Below you find the maximum gap near the Fermi level and distance to the site's neighbours of 10 point defects in crystals that contain sulfur. None of these values were measured. They were calculated with LDA in SIESTA.

```
crystal     crystal structure                      defect  max. gap near the Fermi level (eV)  mean distance to neighbours (Å)
NbCu3S4                 P-43m                     6.25% P                                 1.5                            2.314
CuBiSCl2                 Cmcm                    16.7% Zn                                 0.5                            2.332
ReSeS                     P-1                    8.33% Cl                                 1.0                            2.523
TiSn3Se2S6                 Cm   P-doped, cell of 24 atoms                                 0.2                            2.539
Mg3SeS2                  P3m1  As-doped, cell of 24 atoms                                 2.0                            2.587
ZnS               zinc blende  Br-doped, cell of 32 atoms                                 2.2                            2.603
Zn3CdSe2S2               P3m1                    8.33% In                                 0.6                            2.603
Hf3SeS5                     –                5% As, sheet                                 0.6                            2.634
BiSBr                    Pnma                    12.5% Pb                                 1.5                            2.907
Sn3SeS5                     –                20% I, sheet                                 1.1                            3.058
```

Which crystal has the largest distance to the site's neighbours? The answer is Sn3SeS5 with 20% I, with 3.058 Å. The smallest distance to the site's neighbours is found for NbCu3S4 with 6.25% P, with 2.314 Å. The distance to the site's neighbours and the maximum gap near the Fermi level do not follow each other in any clear way. Knowing one does not tell you the other in this table. A similar distance to the site's neighbours does not mean a similar maximum gap near the Fermi level. As-doped Mg3SeS2 has 2.587 Å and Zn3CdSe2S2 with 8.33% In has 2.603 Å. Yet their maximum gap near the Fermi level values are 2.0 eV and 0.6 eV.